## Calculated maximum atomic spin moments of crystals that contain nickel

For 16 crystals that contain nickel, we calculated the maximum atomic spin moments with PBE as implemented in VASP. The geometries come from an earlier relaxation with LDA. Unlike the other columns, the mean atomic mass was not calculated but taken from the formula.

```
crystal	structure	max. spin moment of an atom (μB)	mean atomic mass (u)
CdNi4HgO8	F-43m	0.73	48.27
CaCdNi4O8	F-43m	0.74	36.80
MgCdNi4O8	F-43m	0.75	35.68
ZnCdNi4O8	F-43m	0.76	38.61
FeNiB2	Amm2	0.79	34.04
NiPd	R-3m	0.80	82.56
CaHfCo5Ni5	Cmm2	1.45	67.22
CaZrCo5Ni5	Cmm2	1.46	59.95
CdNiO2	P3m1	1.51	50.78
RbNiF3	cubic perovskite	1.52	40.23
CoNiPt2Si2	R-3m	1.57	93.99
CoNiCuPt	Pmmm	1.75	94.06
Mn2FeNi3	Cmmm	2.28	56.97
Fe3CoNi8	P2/m	2.78	58.00
Fe2Ni5PdPt4	Pmm2	2.96	107.66
MnFe2Ni5Pt4	Pmm2	3.33	103.37
```

The maximum atomic spin moment is largest for MnFe2Ni5Pt4 and smallest for CdNi4HgO8. In most cases, the crystals with the larger maximum atomic spin moment also have the higher mean atomic mass. FeNiB2 and CdNi4HgO8 run against this tendency. FeNiB2 has the larger maximum atomic spin moment of the two (0.79 μB against 0.73 μB), yet its mean atomic mass is lower (34.04 u against 48.27 u). For the 5 crystals that contain iron, the mean maximum atomic spin moment is 2.43 μB. The remaining crystals average 1.19 μB. FeNiB2 and NiPd match closely in maximum atomic spin moment (0.79 μB, 0.80 μB) but not in mean atomic mass (34.04 u, 82.56 u).